**The formation energy and electronic permittivity of crystals that contain bromine**

This table collects calculated formation energy and electronic permittivity for 16 crystals that contain bromine. The calculations were carried out in the unnamed code with r2SCAN. It should be said that the mean atomic mass is taken from the formula and is not an output of the calculations.

| crystal | structure | formation energy (eV/atom) | mean atomic mass (u) | electronic relative permittivity |
|---|---|---|---|---|
| Rb2IBrO6 | R3m | -0.876 | 47 | 2.97 |
| Na3CuBr4 | P-43m | -1.434 | 57 | 2.69 |
| K4IBr2Cl | I4/mmm | -1.972 | 60 | 2.75 |
| Cd2BrCl3 | P-6m2 | -1.132 | 69 | 3.29 |
| Cs4Sn4BrCl11 | Pm | -1.632 | 74 | 3.44 |
| Ag4BrCl3 | P-43m | -0.572 | 77 | 3.64 |
| CsCaBr3 | P6_3/mmc | -2.340 | 83 | 2.77 |
| Cs4Sn4Br5Cl7 | Pm | -1.568 | 83 | 3.56 |
| CsKPdBr4 | Pmmm | -1.471 | 85 | 2.85 |
| Cs2ZrBr6 | Fm-3m | -2.050 | 93 | 3.22 |
| AgBr | rock salt | -0.547 | 94 | 5.22 |
| Ag3IBr2 | P-3m1 | -0.489 | 102 | 5.69 |
| MgPb2Br6 | P-31m | -1.337 | 102 | 4.40 |
| RbPbBr3 | Pnma | -1.583 | 106 | 3.69 |
| CsRb3Pb4Br12 | Pm | -1.591 | 109 | 3.68 |
| CsPbBr3 | Pnma | -1.615 | 116 | 3.63 |

Crystals whose electronic permittivity is higher mostly turn out to have a higher mean atomic mass as well. AgBr and CsPbBr3 are a case where the tendency fails, since AgBr has the higher electronic permittivity (5.22 compared with 3.63) but a mean atomic mass that is lower (94 u compared with 116 u).

Calculations of this kind do not show whether all of these crystals can actually be made, and some of them exist only on paper.